**Defect formation energy and maximum shift of a host atom of lithium interstitials**

This table lists the defect formation energy and maximum shift of a host atom of 14 lithium interstitials, calculated with SevenNet-l3i5 in SevenNet.

\begin{tabular}{lrrrr}
\hline
crystal & crystal structure & defect & defect formation energy (eV) & max. shift of a host atom (Å) \\
\hline
Li & bcc & Li interstitial, cell of 55 atoms & 0.51 & 1.0 \\
Cu4HN & P-42m & Li interstitial, +1.2\% biaxial strain in the (001) plane, cell of 25 atoms & -1.14 & 0.6 \\
Li2TaNbO6 & R3 & Li interstitial, cell of 41 atoms & -1.28 & 0.4 \\
In2O3 & Pbcn & Li interstitial, cell of 41 atoms & 0.14 & 0.4 \\
BaZnPF & P4/nmm & Li interstitial, cell of 33 atoms & -0.07 & 0.4 \\
GaInO3 & C2/m & Li interstitial, cell of 31 atoms & -0.93 & 0.3 \\
Ge2N2O & Cmc2\_1 & Li interstitial, cell of 31 atoms & -1.21 & 0.3 \\
Sc4AlN5 & R-3m & Li interstitial, cell of 41 atoms & 1.79 & 0.3 \\
Zn4CdTeSe4 & R3m & Li interstitial, cell of 31 atoms & -0.98 & 0.2 \\
YNbO4 & P2/c & Li interstitial, cell of 25 atoms & 0.28 & 0.1 \\
SiGe & Pmma & Li interstitial, cell of 33 atoms & -0.14 & 0.1 \\
Si7Ge & P-43m & Li interstitial, cell of 33 atoms & 0.02 & 0.1 \\
Si2GeSn & P-4m2 & Li interstitial, cell of 33 atoms & -0.18 & 0.1 \\
AlF3 & ReO3 type & Li interstitial, cell of 33 atoms & 0.05 & 0.1 \\
\hline
\end{tabular}

The Li interstitial in Sc4AlN5 shows the highest defect formation energy in the set, 1.79 eV, while the Li interstitial in Li2TaNbO6 shows the lowest, -1.28 eV. In this table, the maximum shift of a host atom and the defect formation energy show no clear relation.